# Calculated defect formation energy and outward shift of the neighbours for phosphorus vacancies in crystals that contain phosphorus

The data cover 6 phosphorus vacancies in crystals that contain phosphorus. For each one the table gives the defect formation energy and outward shift of the neighbours. We calculated them with PET-OMAD-S+D3(BJ), using UPET 0.3.1.

```
crystal,crystal structure,defect,defect formation energy (eV),mean outward shift of neighbours (Å)
TaNbP2,Pc,"P vacancy (site 1 of 2), cell of 31 atoms",4.7,0.0
CuP2,P2_1/c,"P vacancy (5-fold site), cell of 23 atoms",2.4,-0.1
AlGaInP3,Imm2,"P vacancy (next to 2 Al and 2 Ga), cell of 29 atoms",3.5,-0.2
Cu3PSe4,Pmn2_1,"P vacancy, cell of 31 atoms",1.8,-0.3
AlGa6P4N3,R3m,"P vacancy (site 1 of 4), cell of 41 atoms",1.5,-0.3
In3SbP2,I-4m2,"P vacancy, cell of 29 atoms",2.1,-0.4
```

The P vacancy in TaNbP2 has the highest defect formation energy in the table, 4.7 eV. The P vacancy in AlGa6P4N3 has the lowest defect formation energy, 1.5 eV. In most cases, the defect formation energy is higher where the outward shift of the neighbours is larger. This is a tendency, not a rule. The trend does not hold for the P vacancy in AlGa6P4N3 and the P vacancy in In3SbP2. Outward shift of the neighbours: -0.3 Å for the P vacancy in AlGa6P4N3, -0.4 Å for the P vacancy in In3SbP2. Defect formation energy: 1.5 eV for the P vacancy in AlGa6P4N3, 2.1 eV for the P vacancy in In3SbP2. So the P vacancy in AlGa6P4N3 has the larger outward shift of the neighbours, but its defect formation energy is lower. Each defect is neutral. The reference for added or removed atoms is the pure element.